# Density and mean nearest-neighbour distance calculated for crystals that contain cadmium

For 11 crystals that contain cadmium we calculated the density and mean nearest-neighbour distance with rev-vdW-DF2, using VASP. The results are collected in the table below. The mean atomic mass given in the table is derived from the composition alone and is not a result of the calculations.

```json
[
  {"crystal": "CdSnO2", "structure": "P2_1/m", "density (g/cm³)": 6.295, "mean nearest-neighbour distance (Å)": 2.140, "mean atomic mass (u)": 65.8},
  {"crystal": "ZnCdTe2", "structure": "P-3m1", "density (g/cm³)": 5.777, "mean nearest-neighbour distance (Å)": 2.767, "mean atomic mass (u)": 108.2},
  {"crystal": "CdCuO2", "structure": "P4/mmm", "density (g/cm³)": 7.383, "mean nearest-neighbour distance (Å)": 2.071, "mean atomic mass (u)": 52.0},
  {"crystal": "Cd3Sn5Se8", "structure": "Fmm2", "density (g/cm³)": 5.946, "mean nearest-neighbour distance (Å)": 2.778, "mean atomic mass (u)": 97.7},
  {"crystal": "CdGeTe2", "structure": "I4/mcm", "density (g/cm³)": 6.515, "mean nearest-neighbour distance (Å)": 2.917, "mean atomic mass (u)": 110.1},
  {"crystal": "CdSnSe2", "structure": "P-6m2", "density (g/cm³)": 4.842, "mean nearest-neighbour distance (Å)": 2.687, "mean atomic mass (u)": 97.3},
  {"crystal": "Cd2SeS", "structure": "P4/nmm", "density (g/cm³)": 6.391, "mean nearest-neighbour distance (Å)": 2.724, "mean atomic mass (u)": 84.0},
  {"crystal": "CdSnO2", "structure": "Pmn2_1", "density (g/cm³)": 6.925, "mean nearest-neighbour distance (Å)": 2.268, "mean atomic mass (u)": 65.8},
  {"crystal": "CdZnS2", "structure": "P-3m1", "density (g/cm³)": 4.504, "mean nearest-neighbour distance (Å)": 2.442, "mean atomic mass (u)": 60.5},
  {"crystal": "CdSe", "structure": "wurtzite", "density (g/cm³)": 5.452, "mean nearest-neighbour distance (Å)": 2.664, "mean atomic mass (u)": 95.7},
  {"crystal": "CdSiAsF", "structure": "P3m1", "density (g/cm³)": 4.749, "mean nearest-neighbour distance (Å)": 2.363, "mean atomic mass (u)": 58.6}
]
```

In general, the mean nearest-neighbour distance tends to be larger where the mean atomic mass is higher. CdSnO2 (P2_1/m) and CdSiAsF depart from this pattern: with 65.8 u against 58.6 u, CdSnO2 (P2_1/m) has the higher mean atomic mass, yet its mean nearest-neighbour distance of 2.140 Å is smaller than the 2.363 Å found for CdSiAsF. Of the crystals considered, CdGeTe2 has the largest mean nearest-neighbour distance, at 2.917 Å, whereas CdCuO2, at 2.071 Å, has the smallest.